Comparing mean nearest-neighbour distance and density among crystals of three elements

For 10 crystals of three elements, we collect here the mean nearest-neighbour distance and density as calculated with PET-OMat-S using UPET 0.3.1. The mean atomic mass is not a calculated result but follows directly from the chemical formula.

```
crystal      structure  mean nearest-neighbour distance (Å)  density (g/cm³)  mean atomic mass (u)
CoPtGe    half-Heusler                                 2.46            11.89                 108.9
LaZnNi4          P-6m2                                 2.53             8.20                  73.2
NbVN2            P-6m2                                 2.12             7.28                  43.0
CdHg2Te3          Imm2                                 2.88             6.74                 149.4
CaMnO2            R-3m                                 2.31             4.16                  31.8
Li7TaO6             R3                                 1.94             4.10                  23.3
CaAl2O4         P2_1/m                                 1.97             3.52                  22.6
K3SbSe4            R3c                                 2.82             3.37                  69.4
LiGaS2          Pna2_1                                 2.33             2.84                  35.2
Na4SnS4        P-42_1c                                 2.60             2.55                  37.7
```

Broadly, crystals with a larger mean nearest-neighbour distance also tend to have a higher mean atomic mass. K3SbSe4 does not fit this tendency: its mean nearest-neighbour distance is larger than that of CoPtGe (2.82 Å against 2.46 Å), yet its mean atomic mass is lower (69.4 u against 108.9 u). Likewise, the mean nearest-neighbour distance of LiGaS2 (2.33 Å) is larger than that of NbVN2 (2.12 Å), even though the mean atomic mass of LiGaS2 is lower: 35.2 u against 43.0 u. At one end of the range sits CdHg2Te3, with a mean nearest-neighbour distance of 2.88 Å. At the other end is Li7TaO6, with 1.94 Å.